For 10 crystals of space group R3m, the table lists band gaps as calculated at the PBE level in SIESTA 5.4.2. Before these calculations, I relaxed all structures with PBEsol. I did not calculate the mean atomic mass. It follows from the chemical formula. Band gaps calculated with PBE are usually smaller than measured ones. Calculations of this kind do not show whether all of these crystals can be made, and some of them exist only on paper.

<table>
<tr><th>crystal</th><th>band gap (eV)</th><th>mean atomic mass (u)</th></tr>
<tr><td>Al2O3</td><td>4.22</td><td>20.4</td></tr>
<tr><td>AlBiO3</td><td>2.55</td><td>56.8</td></tr>
<tr><td>GaAlAs2</td><td>0.98</td><td>61.6</td></tr>
<tr><td>AlGaSbAs</td><td>0.59</td><td>73.3</td></tr>
<tr><td>YSc2GaN4</td><td>0.48</td><td>38.1</td></tr>
<tr><td>GeSnTe2</td><td>0.35</td><td>111.6</td></tr>
<tr><td>TiMoN</td><td>0.00</td><td>52.6</td></tr>
<tr><td>Ni3Cu3Sn2</td><td>0.00</td><td>75.5</td></tr>
<tr><td>GaB6P7</td><td>0.00</td><td>25.1</td></tr>
<tr><td>ZrHf2V2O10</td><td>0.00</td><td>47.3</td></tr>
</table>

There is no evident tendency linking mean atomic mass and band gap among these entries.